This brief collects calculated values of formation energy, mean nearest-neighbour distance and density for 11 crystals that contain niobium. All calculations were done with PBE+D3(BJ) in VASP 6.6.1.

| crystal | formation energy (eV/atom) | mean nearest-neighbour distance (Å) | density (g/cm³) |
|---|---|---|---|
| NbBiTe4 (P-6m2) | −0.151 | 2.970 | 8.013 |
| NbTe2 (CdI2 type) | −0.421 | 2.788 | 7.704 |
| NbWTeSe3 (P3m1) | −0.556 | 2.598 | 8.227 |
| NbW3Se8 (Imm2) | −0.624 | 2.542 | 8.782 |
| NbSnS4 (P-3m1) | −0.784 | 2.521 | 4.629 |
| NbW3Se4S4 (Cm) | −0.808 | 2.456 | 7.984 |
| NbVW2SeS7 (Pm) | −0.947 | 2.401 | 6.357 |
| Nb3MoSe4S4 (Pm) | −0.956 | 2.479 | 5.773 |
| NbW2MoS8 (P3m1) | −1.006 | 2.419 | 6.381 |
| Nb2ReMoS8 (Pmm2) | −1.046 | 2.408 | 5.666 |
| KNbCl6 (P2_1) | −1.573 | 2.474 | 2.467 |

The mean nearest-neighbour distance is largest for NbBiTe4 and smallest for NbVW2SeS7, with values of 2.970 Å and 2.401 Å. On the whole, the formation energy and the mean nearest-neighbour distance rise together: a higher formation energy mostly goes with a larger mean nearest-neighbour distance. The trend does not hold for NbVW2SeS7 and KNbCl6. Although NbVW2SeS7 has a higher formation energy (−0.947 eV/atom versus −1.573 eV/atom), its mean nearest-neighbour distance is smaller, at 2.401 Å compared with 2.474 Å.

Not all of these crystals have necessarily been made. Calculations like these cannot tell, and some exist only on paper.